Listed in this table are 7 crystals of two elements, together with their formation energy and mean nearest-neighbour distance. All values were calculated with PBE using the unnamed code.

\begin{tabular}{lrrr}
\hline
crystal & structure & formation energy (eV/atom) & mean nearest-neighbour distance (Å) \\
\hline
Al3Pt2 & P-3m1 & -0.9927 & 2.53 \\
La7Ir3 & P6\_3mc & -0.5701 & 2.92 \\
Al9Ir2 & P2\_1/c & -0.5170 & 2.54 \\
V3C2 & Pnma & -0.5122 & 2.07 \\
TiGe2 & Cmcm & -0.4124 & 2.63 \\
Mo3B & Cmcm & -0.1897 & 2.33 \\
Ti5Nb & Cm & 0.0469 & 2.76 \\
\hline
\end{tabular}

The values of the formation energy and those of the mean nearest-neighbour distance vary independently of one another, as far as this table shows. The values of formation energy lie between -0.9927 eV/atom, found for Al3Pt2, and 0.0469 eV/atom, found for Ti5Nb.